**Results for single layers: band gap, electron affinity and ionisation energy**

The table lists 15 single layers with their band gap, electron affinity and ionisation energy. We calculated these values with rev-vdW-DF2, using VASP. Structural relaxation preceded these calculations and used PBE+D3(BJ).

| crystal | band gap (eV) | electron affinity (eV) | ionisation energy (eV) |
|---|---|---|---|
| GeSnSe4 | 0.20 | 5.715 | 5.91 |
| Sb2S3 | 0.75 | 5.275 | 6.02 |
| ZrHf2Se6 | 0.43 | 5.229 | 5.66 |
| HfSe2 | 0.49 | 5.155 | 5.65 |
| Bi2Te2Se | 0.87 | 4.659 | 5.53 |
| Bi2Te3 | 1.04 | 4.504 | 5.54 |
| MoS2 | 1.79 | 4.342 | 6.13 |
| SiP2 | 1.33 | 4.261 | 5.59 |
| GaS | 2.50 | 3.985 | 6.48 |
| MoSe2 | 1.56 | 3.968 | 5.53 |
| PbI2 | 2.53 | 3.960 | 6.49 |
| WMoSe4 | 1.52 | 3.908 | 5.43 |
| AlAgCl4 | 3.10 | 3.460 | 6.56 |
| SnO | 3.02 | 2.584 | 5.61 |
| PbO | 2.64 | 2.296 | 4.93 |

Crystals with a larger electron affinity tend to have a smaller band gap. The trend is not strict. An exception appears for GaS and WMoSe4. Their electron affinities are 3.985 eV and 3.908 eV, so the electron affinity of GaS is larger. Their band gaps are 2.50 eV and 1.52 eV, so the band gap of GaS is larger. AlAgCl4 and PbO form one more exception. The larger electron affinity belongs to AlAgCl4 (3.460 eV, compared with 2.296 eV for PbO). The band gap of AlAgCl4, at 3.10 eV, is larger than the 2.64 eV found for PbO.